For 15 point defects in crystals that contain titanium, we calculated the maximum shift of a host atom and density of states near the Fermi level with PBEsol, using the unnamed code, and collect the results here.

```
crystal,crystal structure,defect,max. shift of a host atom (Å),DOS within 0.4 eV of the Fermi level (states/eV per atom)
HfTi2CN2,Imm2,"Hf vacancy, cell of 29 atoms",0.135,0.271
Ti6CN5,C2/m,"Ti vacancy (next to 2 C and 4 N), cell of 23 atoms",0.082,0.317
TiSi2,Cmcm,"Si vacancy (8-fold site), cell of 29 atoms",0.123,0.330
TiNbCN,C2/m,"N-on-C antisite, cell of 32 atoms",0.022,0.352
ZrHf2Ti2N5,C2/m,"N vacancy (next to 3 Hf, 2 Ti and 1 Zr), cell of 29 atoms",0.139,0.403
TiAl6Mo,C2/m,"Al vacancy (next to 8 Al, 1 Mo and 3 Ti), cell of 23 atoms",0.183,0.417
TiTa2Nb2N5,I4/mmm,"N vacancy (next to 2 Ta and 4 Ti), cell of 49 atoms",0.088,0.429
HfTiSiGe,Pm,"Hf vacancy (next to 3 Ge and 4 Si), cell of 31 atoms",0.272,0.454
Ti4HgPbC2,P-6m2,"Hg-on-Pb antisite, cell of 32 atoms",0.025,0.507
TiAl2NiCu4,Pmmm,"Ni-on-Ti antisite, cell of 32 atoms",0.179,0.541
ZrTi3Mo4Si8,C2,"C interstitial, cell of 33 atoms",0.221,0.597
Ti2SiGe,P2/m,"Si vacancy, +1.5% biaxial strain in the (001) plane, cell of 23 atoms",0.055,0.728
TiNbC,P3m1,"Nb vacancy, cell of 26 atoms",0.091,0.827
TiCu,P4/mmm,"Ti vacancy, cell of 31 atoms",0.202,1.160
Ti3Sn,Cu3Au type,"Ti-on-Sn antisite, cell of 32 atoms",0.075,1.381
```

Of all entries, the Ti-on-Sn antisite in Ti3Sn has the highest density of states near the Fermi level, at 1.381 states/eV per atom, and the Hf vacancy in HfTi2CN2 the lowest, at 0.271 states/eV per atom. Comparing density of states near the Fermi level with maximum shift of a host atom across the table reveals no clear pattern. Mean density of states near the Fermi level: 0.354 states/eV per atom for the 5 crystals that contain nitrogen, 0.694 states/eV per atom for the others.